The following table holds calculated values. It gives the longitudinal speed of sound, elastic constant C12 and elastic constant C44 for 14 crystals of three elements. The calculations used SevenNet-l3i5 in SevenNet.

```
crystal                    longitudinal speed of sound (km/s)  C12 (GPa)  C44 (GPa)
VMo2C3 (P-6m2)                                          8.556      270.2        142
GaCoO3 (cubic perovskite)                               6.437      183.3         41
AlCoO3 (cubic perovskite)                               7.709      175.3         42
MnFeCo6 (P4/mmm)                                        5.620      154.8        144
Hf2CuPt (P4/mmm)                                        3.656      135.0         46
TiBiO3 (cubic perovskite)                               5.357      119.7         45
ZrCrN2 (P-3m1)                                          6.541       93.0         61
NaCuAs (P6_3/mmc)                                       3.901       61.5         14
GaInSe2 (P4/mmm)                                        3.548       39.9         17
Zn5Te4S (R3m)                                           3.765       35.7         18
CdPb2Te3 (P-3m1)                                        2.824       32.1         17
GaInBi2 (P-4m2)                                         2.730       26.8         11
Cs2CdF4 (I4/mmm)                                        3.181       16.3         10
Cs2MoCl6 (Fm-3m)                                        2.219        8.6          6
```

- The table shows a tendency. The elastic constant C12 mostly grows with the longitudinal speed of sound.
- ZrCrN2 and MnFeCo6 go against this tendency. The longitudinal speed of sound of ZrCrN2 is higher, at 6.541 km/s against 5.620 km/s. Yet its elastic constant C12 is lower, at 93.0 GPa against 154.8 GPa.
- Consider the 3 crystals that contain cobalt. Their longitudinal speed of sound has a mean of 6.589 km/s. The other crystals have a mean longitudinal speed of sound of 4.207 km/s.